Below are the maximum shift of a host atom, defect formation energy and outward shift of the neighbours of 6 gallium vacancies in crystals that contain tellurium. All values come from calculations with PET-OMat-S in UPET.

| crystal | crystal structure | defect | max. shift of a host atom (Å) | defect formation energy (eV) | mean outward shift of neighbours (Å) |
|---|---|---|---|---|---|
| Ga7Te10 | R32 | Ga vacancy (site 3 of 3), cell of 33 atoms | 1.3 | 1.510 | -0.084 |
| GaGeTe | – | Ga vacancy, sheet, cell of 23 atoms | 1.4 | 1.859 | -0.208 |
| ZnGa2Te4 | I-4 | Ga vacancy (site 1 of 2), cell of 34 atoms | 0.3 | 2.578 | -0.267 |
| Ga2TeS2 | I4_1md | Ga vacancy, cell of 29 atoms | 1.1 | 2.526 | -0.272 |
| Ga2TeSe | – | Ga vacancy (next to 1 Ga and 3 Se), sheet, cell of 35 atoms | 1.8 | 1.851 | -0.634 |
| GaTe | – | Ga vacancy, sheet, cell of 35 atoms | 1.7 | 1.057 | -0.653 |

At 1.8 Å, the maximum shift of a host atom of the Ga vacancy in Ga2TeSe is the largest in the set. That of the Ga vacancy in ZnGa2Te4, 0.3 Å, is the smallest. In general, a higher defect formation energy goes with a smaller maximum shift of a host atom in this table. The tendency does not hold for the Ga vacancy in GaGeTe and the Ga vacancy in Ga7Te10. Of the two, the Ga vacancy in GaGeTe has the higher defect formation energy (1.859 eV against 1.510 eV), while its maximum shift of a host atom is larger: 1.4 Å against 1.3 Å. For the defects, which are neutral, the energies assume that atoms are exchanged with the pure elements.